# Results for crystals that contain germanium: densities of states near the Fermi level

The following table holds densities of states near the Fermi level of 11 crystals that contain germanium, as computed with WC in Quantum ESPRESSO. The structures come from an earlier relaxation with PBE, a different method from the one used here. The column of mean atomic mass comes from the chemical formula alone.

| crystal | DOS within 0.2 eV of the Fermi level (states/eV per atom) | mean atomic mass (u) |
|---|---|---|
| NiPd2IrGe2 (P-4m2) | 0.39 | 101.5 |
| Y2AgGe2 (P4/mbm) | 0.51 | 86.2 |
| CoNiGe (P3m1) | 0.78 | 63.4 |
| Mn3GaFe3Ge (P4mm) | 0.72 | 59.3 |
| LaPtGe (I4_1md) | 0.64 | 135.5 |
| NiPt2Ge (Pmn2_1) | 0.75 | 130.4 |
| Ta2SiGe (Pmmm) | 0.45 | 115.7 |
| ZrTi3Si3Ge (Pm) | 0.31 | 49.0 |
| YNi2Ge2 (I4/mmm) | 0.68 | 70.3 |
| LaMn2Ge2 (I4/mmm) | 0.68 | 78.8 |
| TiGe2 (Fddd) | 0.37 | 64.4 |

Comparing the mean atomic mass with the density of states near the Fermi level across the table reveals no clear pattern.